**Tungsten-doped crystals that contain nitrogen: substitution energy and distance to the site's neighbours**

This table holds calculated values for 14 tungsten-doped crystals that contain nitrogen. It gives their substitution energy and distance to the site's neighbours. MACE-MPA-0 in MACE was used.

<table>
<tr><th>crystal</th><th>crystal structure</th><th>defect</th><th>substitution energy (eV)</th><th>mean distance to neighbours (Å)</th></tr>
<tr><td>ZrHfN2</td><td>P-6m2</td><td>W-doped, cell of 36 atoms</td><td>3.13</td><td>2.26</td></tr>
<tr><td>HfTiCN</td><td>P4/mmm</td><td>W-doped, cell of 32 atoms</td><td>2.33</td><td>2.22</td></tr>
<tr><td>ZrHfTiN3</td><td>P3m1</td><td>W-doped, cell of 24 atoms</td><td>3.11</td><td>2.22</td></tr>
<tr><td>TaN</td><td>WC type</td><td>W-doped, −2.4% biaxial strain in the (0001) plane, cell of 36 atoms</td><td>1.27</td><td>2.19</td></tr>
<tr><td>TaMoN2</td><td>P3m1</td><td>W-doped, cell of 32 atoms</td><td>0.35</td><td>2.20</td></tr>
<tr><td>Nb4N3</td><td>I4/mmm</td><td>W-doped, cell of 35 atoms</td><td>1.49</td><td>2.19</td></tr>
<tr><td>ZrTiTaN3</td><td>P3m1</td><td>W-doped, cell of 24 atoms</td><td>1.53</td><td>2.23</td></tr>
<tr><td>Ti2NbMoN4</td><td>P-3m1</td><td>W-doped, cell of 32 atoms</td><td>0.27</td><td>2.18</td></tr>
<tr><td>Zr3TiN4</td><td>Pm-3m</td><td>W-doped, cell of 32 atoms</td><td>2.94</td><td>2.30</td></tr>
<tr><td>MoN</td><td>WC type</td><td>W-doped, cell of 36 atoms</td><td>0.26</td><td>2.16</td></tr>
<tr><td>NbN</td><td>NiAs type</td><td>W-doped, cell of 36 atoms</td><td>2.43</td><td>2.19</td></tr>
<tr><td>Hf3C2N</td><td>I4/mmm</td><td>W-doped, cell of 30 atoms</td><td>3.36</td><td>2.26</td></tr>
<tr><td>HfTi3C3N</td><td>R3m</td><td>W-doped, cell of 32 atoms</td><td>1.11</td><td>2.18</td></tr>
<tr><td>TaNbN2</td><td>P-6m2</td><td>W-doped, cell of 48 atoms</td><td>1.86</td><td>2.21</td></tr>
</table>

The largest value of the distance to the site's neighbours is 2.30 Å, for W-doped Zr3TiN4. The smallest is 2.16 Å, for W-doped MoN. The substitution energy and the distance to the site's neighbours tend to rise together. A higher substitution energy mostly goes with a larger distance to the site's neighbours.

The tendency does not hold for W-doped NbN and W-doped ZrTiTaN3. The substitution energy of W-doped NbN is higher (2.43 eV, against 1.53 eV for W-doped ZrTiTaN3). Its distance to the site's neighbours is smaller (2.19 Å, against 2.23 Å). Split the table into the 4 crystals that contain zirconium and the rest. The mean distance to the site's neighbours is 2.25 Å for the first group and 2.20 Å for the second. Defect energies here are for neutral defects. Atoms come from or go to the pure elements.